We calculated the surface energy and mean nearest-neighbour distance of 18 films with (010) faces with EAM, using LAMMPS. The results are listed below.

| crystal | crystal structure | film | surface energy (J/m²) | mean nearest-neighbour distance (Å) |
|---|---|---|---|---|
| Ag2W3(010) | Fmmm | 4.4 Å | 1.76 | 2.7299 |
| ZrTa(010) | Cmmm | 7.2 Å | 1.60 | 2.8960 |
| FeCo(010) | Cmmm | 12.1 Å | 1.77 | 2.4366 |
| W5Mo(010) | Cmmm | 20.2 Å | 2.62 | 2.7306 |
| WMo(010) | Cmmm | 13.5 Å | 2.38 | 2.7196 |
| TiW5(010) | Cmmm | 20.2 Å | 2.68 | 2.7374 |
| NiCu3(010) | C2/m | 6.3 Å | 2.44 | 2.4924 |
| Fe4Ni(010) | Fmmm | 3.9 Å | 1.62 | 2.4386 |
| FeMo(010) | Cmme | 4.2 Å | 1.77 | 2.5330 |
| TaW(010) | Imma | 6.8 Å | 2.27 | 2.7541 |
| W2Mo(010) | Cmmm | 4.8 Å | 2.68 | 2.7267 |
| TaW6(010) | Fmmm | 11.2 Å | 2.47 | 2.7335 |
| FeCo2Pt(010) | C2/m | 7.7 Å | 2.57 | 2.4870 |
| Ni2AgAu(010) | C2/m | 6.9 Å | 1.33 | 2.5634 |
| Al7Co(010) | C2/m | 5.7 Å | 1.43 | 2.6361 |
| Ta3WMo2(010) | Amm2 | 8.0 Å | 2.52 | 2.7380 |
| Ta2W3Mo(010) | Cmm2 | 9.1 Å | 2.28 | 2.7414 |
| TiMo4(010) | Fmmm | 4.5 Å | 2.00 | 2.7076 |

Ag2W3(010) and TaW6(010) have nearly the same mean nearest-neighbour distance, 2.7299 Å and 2.7335 Å, but clearly different surface energies: 1.76 J/m² and 2.47 J/m². Knowing the mean nearest-neighbour distance of a crystal in this table tells little about its surface energy. For the 9 entries that contain tungsten, the mean surface energy comes to 2.41 J/m². The other entries average 1.84 J/m².